We report the minimum optical phonon frequency, maximum zone-centre phonon frequency without LO shift and density of 8 crystals of two elements. The values were obtained from AM05 calculations in SIESTA.

| crystal | min. optical phonon at Γ (cm⁻¹) | max. phonon at Γ, no LO shift (cm⁻¹) | density (g/cm³) |
|---|---|---|---|
| VN (WC type) | 582.3 | 616.17 | 6.426 |
| V2C (CdI2 type) | 231.4 | 707.52 | 5.944 |
| CoSi (P2_13) | 215.0 | 454.63 | 6.862 |
| NbCo3 (Cu3Au type) | 197.2 | 276.37 | 9.692 |
| LaIn3 (Cu3Au type) | 71.5 | 141.01 | 7.633 |
| SiGe (P-3m1) | 61.6 | 478.28 | 3.872 |
| SiSn (P-3m1) | 43.0 | 456.22 | 4.467 |
| CaPb3 (Cu3Au type) | 36.5 | 153.29 | 9.291 |

There is a tendency for the density to be lower where the maximum zone-centre phonon frequency without LO shift is higher. VN and SiSn run against this tendency. VN has the higher maximum zone-centre phonon frequency without LO shift of the two (616.17 cm⁻¹ against 456.22 cm⁻¹), yet its density is higher (6.426 g/cm³ against 4.467 g/cm³). For the 3 crystals that contain silicon, the mean density is 5.067 g/cm³. The remaining crystals average 7.797 g/cm³. Despite a similar maximum zone-centre phonon frequency without LO shift, 454.63 cm⁻¹ for CoSi and 456.22 cm⁻¹ for SiSn, the two crystals differ clearly in density: 6.862 g/cm³ against 4.467 g/cm³. Of all crystals listed, NbCo3 has the highest density (9.692 g/cm³), while SiGe has the lowest density (3.872 g/cm³).